Calculated values of the minimum direct gaps are presented for 6 crystals that contain phosphorus. The calculations were carried out with GPAW at the rSCAN level. The calculations employ structures relaxed in advance with HSE06. Values of the mean atomic mass are derived from the formula rather than from the calculations.

| crystal | structure | mean atomic mass (u) | minimum direct gap (eV) |
|---|---|---|---|
| Ba2Ca2BiPS | I4mm | 89.5 | 0.667 |
| ZnSnP2 | I-42d | 61.5 | 1.240 |
| Sc2In2P3F3 | C2 | 46.9 | 0.892 |
| InPF6 | R-3 | 32.5 | 5.361 |
| Li6PIO5 | F-43m | 21.5 | 6.129 |
| Li6PBrO5 | F-43m | 17.9 | 6.128 |

Across the table, the minimum direct gap spans from 0.667 eV in Ba2Ca2BiPS up to 6.129 eV in Li6PIO5. A higher mean atomic mass is, for the most part, accompanied by a smaller minimum direct gap. ZnSnP2 and Sc2In2P3F3 run counter to this tendency. The mean atomic mass of ZnSnP2 (61.5 u) exceeds that of Sc2In2P3F3 (46.9 u), whereas the minimum direct gap of ZnSnP2 (1.240 eV) is larger than that of Sc2In2P3F3 (0.892 eV).